Calculations with AM05 in SIESTA give the minimum direct gap, Debye temperature and volume per atom of the 13 crystals of three elements shown in the table. The mean atomic mass follows from the formula alone and is not computed.

```
crystal    structure  minimum direct gap (eV)  mean atomic mass (u)  elastic Debye temperature (K)  volume per atom (Å³)
AlInO3           R3m                      2.3                    38                          580.6                  11.1
Cs2PtF6        Fm-3m                      2.7                    64                          139.3                  20.6
Cd3SeS2         Imm2                      1.0                    80                          206.5                  25.8
BaSnO3           R-3                      2.9                    61                          321.9                  16.5
Na3Li2Cl5       C2/m                      5.4                    26                          332.2                  20.6
AgAu3O2         R-3m                      1.0                   122                          120.2                  17.3
Cu3AgO2         R-3m                      0.8                    55                          158.5                  13.8
GaB3P4         P-43m                      0.3                    28                          784.0                  13.7
Pb2SeS        P4/mmm                      0.3                   131                          214.8                  27.8
MgCd2Te3      P6_3mc                      1.2                   105                          159.2                  35.0
LiBiCl6          R-3                      0.2                    54                          157.0                  24.5
LiBiF6           R-3                      2.2                    41                          273.3                  13.1
GaCuO2          R-3m                      1.6                    41                          465.2                  11.0
```

- The Debye temperature is highest for GaB3P4 and lowest for AgAu3O2, at 784.0 K and 120.2 K respectively.
- A higher mean atomic mass mostly goes with a lower Debye temperature in this table.
- Compare Pb2SeS and Cs2PtF6: the mean atomic mass is 131 u for Pb2SeS and 64 u for Cs2PtF6, so Pb2SeS has the higher mean atomic mass. Its Debye temperature, however, is higher: 214.8 K against 139.3 K.